## Crystals that contain selenium: calculated minimum direct gaps

The table lists the minimum direct gaps of 6 crystals that contain selenium, calculated with r2SCANh in VASP 6.6.1. All calculations start from structures relaxed with PBE+D3(BJ). The mean atomic mass is derived from the composition and does not depend on the calculations.

```
crystal             minimum direct gap (eV)  mean atomic mass (u)
In2TeSe (R3m)                          0.78                   109
Mo4Te2Se3S3 (P3m1)                     1.13                    81
Al2TeSe (R3m)                          2.28                    65
Al2SeS (R3m)                           3.41                    41
In2SeS (R3m)                           1.38                    85
Ga2SeS (R3m)                           2.03                    63
```

In general, the minimum direct gap is smaller where the mean atomic mass is higher. Al2TeSe does not follow this tendency: its mean atomic mass is higher than that of Ga2SeS (65 u compared with 63 u), yet its minimum direct gap is larger (2.28 eV compared with 2.03 eV).

The largest minimum direct gap belongs to Al2SeS (3.41 eV). The smallest belongs to In2TeSe (0.78 eV). Of the crystals in the table, 3 contain tellurium. Their mean minimum direct gap is 1.40 eV, while the others average 2.27 eV.